Below you will find 9 crystals of space group Pmmm, together with their Poisson's ratio, Debye temperature and mean nearest-neighbour distance. These numbers were calculated using UPET 0.3.1 and PET-OMat-S.

| crystal | Poisson's ratio | elastic Debye temperature (K) | mean nearest-neighbour distance (Å) |
|---|---|---|---|
| Hf2GaRh | 0.403 | 196 | 2.8574 |
| Ti2HgSn | 0.341 | 249 | 2.9829 |
| CoCuAgSn | 0.363 | 258 | 2.6771 |
| ZrTiSiGe | 0.382 | 291 | 2.7003 |
| TaCoSi2 | 0.392 | 300 | 2.6233 |
| TiNbCu2 | 0.365 | 315 | 2.6343 |
| Ta3NbSi4 | 0.337 | 332 | 2.5773 |
| NbCoSi2 | 0.371 | 392 | 2.5787 |
| Co3Pd | 0.288 | 423 | 2.4490 |

The largest mean nearest-neighbour distance in this table is that of Ti2HgSn, 2.9829 Å, while the smallest is that of Co3Pd, 2.4490 Å. As a rule, crystals with a higher Debye temperature have a smaller mean nearest-neighbour distance, though there are exceptions. Not every pair follows this. The mean nearest-neighbour distance of Ti2HgSn (2.9829 Å) is larger than that of Hf2GaRh (2.8574 Å), even though Ti2HgSn has a higher Debye temperature, 249 K against 196 K.